### Crystals that contain copper with their computed formation energies

For 19 crystals that contain copper, the table gives the formation energies. These are calculated values, obtained with PBEsol in Quantum ESPRESSO 7.5. The mean atomic mass is not a calculated result. It follows directly from the chemical formula.

```
crystal             formation energy (eV/atom)  mean atomic mass (u)
ScZr2CuO6 (I-42m)                        -2.70                    39
Na3Cu2F5 (I4/mmm)                        -1.90                    29
Y3CuTeSeS3 (P-6)                         -1.19                    70
LiCuO2 (Cmcm)                            -1.10                    26
CsCu2Cl3 (Cmcm)                          -1.00                    61
Al8NiCuIr2 (C222)                        -0.48                    60
YNbCu2Si4 (P4mm)                         -0.48                    53
ZnCdCu4Sn2S8 (C2)                        -0.46                    58
LiCu3O2 (Pn-3m)                          -0.34                    38
TiGaCu2 (Heusler)                        -0.28                    61
CoCuSiGe (Pmc2_1)                        -0.19                    56
TiAl8CoCu2 (P422)                        -0.17                    37
Ni3Cu3Sn2 (Amm2)                         -0.11                    76
ZnCdCu4Ge2Te8 (C2)                       -0.11                   100
NiCu3 (Pmmm)                              0.01                    62
Cu4Au (R-3m)                              0.07                    90
NiCu2Ag (Cm)                              0.13                    73
Mn3Cu3Sb2As (P3m1)                        0.16                    75
CuHg3 (I4/mmm)                            0.19                   166
```

The highest formation energy in the table belongs to CuHg3, at 0.19 eV/atom. At the other end, ScZr2CuO6 has the lowest formation energy, at -2.70 eV/atom. Looking down the table, you will see that a higher formation energy mostly comes with a higher mean atomic mass, although not in every case.

A case that breaks the pattern is Y3CuTeSeS3. Its mean atomic mass of 70 u is higher than the 37 u of TiAl8CoCu2, and yet its formation energy, at -1.19 eV/atom, is lower than the -0.17 eV/atom of TiAl8CoCu2. Averaged over the 3 crystals that contain oxygen, the formation energy is -1.38 eV/atom, compared with -0.36 eV/atom for the rest. Not every crystal here has been made, and these calculations cannot tell which ones can be. Some exist only on paper.